In this section we look at 7 point defects in crystals that contain sulfur, whose maximum gap near the Fermi level and maximum atomic spin moment were calculated with PBE+D3(BJ) in VASP and are given in the table below. Before these calculations were made, the crystal structures had been relaxed with a different method, PBEsol.

| crystal | crystal structure | defect | max. gap near the Fermi level (eV) | max. spin moment of an atom (μB) |
|---|---|---|---|---|
| BaS | I4/mmm | 12.5% Sb, +1% biaxial strain in the (001) plane | 1.0 | 0.253 |
| ZnS | P6_3mc | Zn vacancy (site 3 of 3), cell of 35 atoms | 2.0 | 0.005 |
| CsHSO4 | P2_1/c | N-doped, cell of 28 atoms | 4.4 | 0.517 |
| CdSO4 | Pmn2_1 | Cd vacancy, cell of 23 atoms | 3.6 | 0.295 |
| Bi2S3 | – | 4.76% P, sheet | 0.9 | 0.129 |
| CaSO4 | Pmn2_1 | Ca vacancy, cell of 23 atoms | 6.0 | 0.291 |
| Al2H2SO3 | – | Al vacancy (4-fold site), sheet, cell of 31 atoms | 2.6 | 0.210 |

On the whole, crystals with a larger maximum atomic spin moment also tend to have a larger maximum gap near the Fermi level, although the trend is not without exceptions. BaS with 12.5% Sb is one case that doesn't fit. Its maximum atomic spin moment of 0.253 μB is larger than the 0.005 μB of the Zn vacancy in ZnS. Its maximum gap near the Fermi level of 1.0 eV is smaller than the 2.0 eV of the Zn vacancy in ZnS. The crystals the Cd vacancy in CdSO4 and the Ca vacancy in CaSO4 have nearly the same maximum atomic spin moment, 0.295 μB and 0.291 μB, yet their maximum gap near the Fermi level differs clearly, at 3.6 eV for the Cd vacancy in CdSO4 and 6.0 eV for the Ca vacancy in CaSO4.